**Calculated band gaps of crystals of space group P-3m1**

GPAW was used with GLLB-SC to calculate the band gaps of the 14 crystals of space group P-3m1 tabulated below. Structures were taken as relaxed with PBE+D3(BJ) prior to the calculations reported here. Mean atomic masses are included for reference and are derived from the formulae, not from the calculations.

| crystal | band gap (eV) | mean atomic mass (u) |
|---|---|---|
| ZrP2H2O6 | 7.7 | 22.83 |
| ZnCd2Cl6 | 6.0 | 55.88 |
| HC | 6.0 | 6.51 |
| ZrMo2O8 | 5.5 | 37.37 |
| HfSnO4 | 4.4 | 60.20 |
| CaPb3I8 | 4.3 | 139.74 |
| Pd3P2S8 | 2.5 | 49.05 |
| HfSnS4 | 1.9 | 70.91 |
| ZrSnS4 | 1.7 | 56.36 |
| In2S3 | 1.4 | 65.16 |
| HfSeS | 1.3 | 96.51 |
| W2SeS3 | 1.1 | 90.47 |
| Hf2TiS6 | 0.9 | 66.36 |
| Zr3HfSe8 | 0.7 | 90.33 |

On the whole, mean atomic mass and band gap move in opposite directions: where the mean atomic mass is higher, the band gap tends to be smaller. The trend does not hold for CaPb3I8 and Hf2TiS6. Although CaPb3I8 has the higher mean atomic mass of the two (139.74 u versus 66.36 u), its band gap of 4.3 eV is larger than that of Hf2TiS6 (0.9 eV).

Taking only the 7 crystals that contain sulfur, the mean band gap comes to 1.5 eV. The other crystals give a mean of 4.9 eV. At 7.7 eV, the band gap of ZrP2H2O6 is the largest in the table, whereas that of Zr3HfSe8, at 0.7 eV, is the smallest.